**Maximum shift of a host atom and maximum atomic spin moment of boron interstitials**

For 9 boron interstitials, the maximum shift of a host atom and maximum atomic spin moment were calculated with PBE. The calculations were done in VASP 6.6.1. The table shows the results.

```
crystal    crystal structure                                                                     defect  max. shift of a host atom (Å)  max. spin moment of an atom (μB)
Zr2Co21B6              Fm-3m                                           B interstitial, cell of 30 atoms                            0.1                               1.7
FeNi3             Cu3Au type                                           B interstitial, cell of 33 atoms                            0.1                               2.9
Ni                    I4/mmm  B interstitial, +1.5% biaxial strain in the (001) plane, cell of 28 atoms                            0.1                               0.7
Fe                    I4/mmm                                           B interstitial, cell of 33 atoms                            0.2                               1.8
FeSi2                 P4/mmm                                           B interstitial, cell of 25 atoms                            0.2                               0.2
MnB2                  P6/mmm                                           B interstitial, cell of 25 atoms                            0.4                               2.3
Co3O4                  Fd-3m                                           B interstitial, cell of 29 atoms                            0.8                               2.2
AlBN2                     Cm                                           B interstitial, cell of 33 atoms                            1.3                               0.2
Na5CoSO2              P4/mmm                                           B interstitial, cell of 37 atoms                            1.5                               1.8
```

Knowing the maximum shift of a host atom of a crystal in this table does not help much to guess its maximum atomic spin moment.